Using PBEsol as implemented in VASP, we computed the bulk modulus, longitudinal speed of sound, Debye temperature and volume per atom of 8 crystals of space group Imm2 that contain carbon, and the table shows them side by side.

| crystal | bulk modulus (GPa) | longitudinal speed of sound (km/s) | elastic Debye temperature (K) | volume per atom (Å³) |
|---|---|---|---|---|
| Hf4NbC3N2 | 277.3 | 6.6 | 581.16 | 11.64 |
| TaMoC2 | 336.8 | 7.2 | 614.43 | 10.75 |
| TaNbC2 | 299.4 | 6.6 | 507.15 | 11.34 |
| SiSnC2O8 | 98.4 | 6.4 | 466.65 | 11.51 |
| SiC3 | 287.1 | 13.9 | 1450.74 | 8.05 |
| Ta2SeC | 229.7 | 5.7 | 457.73 | 14.17 |
| Si3C | 131.6 | 9.2 | 701.39 | 14.69 |
| Si4SnC5 | 200.7 | 9.8 | 890.21 | 11.30 |

No other crystal in the table reaches the Debye temperature of SiC3, 1450.74 K, and none falls below that of Ta2SeC, 457.73 K. In most rows, Debye temperature and longitudinal speed of sound move together: a higher Debye temperature usually comes with a higher longitudinal speed of sound. A mean Debye temperature of 877.25 K for the 4 crystals that contain silicon stands against 540.12 K for all the others.